Crystals that contain gallium: computed maximum atomic spin moment and density of states near the Fermi level

The table lists 8 crystals that contain gallium. For each, it gives the maximum atomic spin moment and density of states near the Fermi level. The values were calculated with r2SCAN in VASP. A prior relaxation with PBEsol supplied the crystal structures.

| crystal | structure | max. spin moment of an atom (μB) | DOS within 0.2 eV of the Fermi level (states/eV per atom) |
|---|---|---|---|
| Mn3GaCo3Ge | P4mm | 2.974 | 0.773 |
| Mn3Ga | I4/mmm | 3.379 | 0.544 |
| GaCo4Ge3 | R3 | 0.874 | 0.287 |
| GaCo3 | P6_3/mmc | 1.605 | 1.115 |
| MnGaNi2 | I4/mmm | 3.587 | 0.377 |
| YMnGa | P4/nmm | 3.375 | 0.638 |
| MnGa2Pt4Re | R-3m | 3.931 | 0.464 |
| GaIn2FeTe6 | P-6m2 | 2.817 | 0.440 |

We looked for a link between maximum atomic spin moment and density of states near the Fermi level. The table showed none that was clear.